## Calculated band gap, mean nearest-neighbour distance and ionisation energy for sheets that contain sulfur

With rev-vdW-DF2 in VASP 6.6.1, we calculate the band gap, mean nearest-neighbour distance and ionisation energy of 10 sheets that contain sulfur and list them below.

```
crystal	form	band gap (eV)	mean nearest-neighbour distance (Å)	ionisation energy (eV)
Ge2Sb2S5	turned 180°, S over S	0.638	2.69	5.70
Pb3SO6	single layer	2.750	1.90	6.19
Bi2S3	parallel, S over S	0.953	2.79	6.47
ZrSn2S6	2 layers	0.826	2.57	6.74
HfS2	3 layers	1.097	2.54	6.49
ZrHf4S10	2 layers	1.076	2.54	6.50
Cu2WS4	4 layers	1.507	2.27	5.87
MnSnP2S6	single layer	1.109	2.19	5.69
PtS2	2 layers	0.851	2.40	5.84
W2SeS3	single layer	1.794	2.43	5.72
```

Where the mean nearest-neighbour distance is larger, the band gap tends to be smaller. Compare HfS2 and PtS2. The mean nearest-neighbour distance of HfS2 is larger, 2.54 Å against 2.40 Å, but its band gap is larger: 1.097 eV against 0.851 eV. The band gap ranges from 0.638 eV for Ge2Sb2S5 to 2.750 eV for Pb3SO6.